Interlayer binding energy, minimum direct gap and layer spacing for a set of sheets that contain sulfur

For 6 sheets that contain sulfur, the interlayer binding energy, minimum direct gap and layer spacing below were calculated with LDA in VASP 6.6.1.

```
crystal                          form  binding energy of the two layers (J/m²)  minimum direct gap (eV)  layer spacing (Å)
ZrS2               parallel, S over S                                    0.110                     1.54               6.20
ZrSeS            parallel, Se over Se                                    0.220                     1.07               5.82
SnS2            turned 180°, S over S                                    0.062                     1.64               6.60
WSeS              parallel, S over Se                                    0.081                     1.26               6.97
WS2                parallel, S over S                                    0.077                     1.99               6.81
GaInS2   turned 180°, S over a hollow                                    0.144                     1.49               7.75
```

The largest minimum direct gap belongs to WS2, at 1.99 eV, and the smallest minimum direct gap to ZrSeS, at 1.07 eV. Where the interlayer binding energy is higher, the minimum direct gap tends to be smaller. ZrS2 breaks this tendency: its interlayer binding energy is higher than that of WSeS (0.110 J/m² against 0.081 J/m²), yet its minimum direct gap is larger (1.54 eV against 1.26 eV).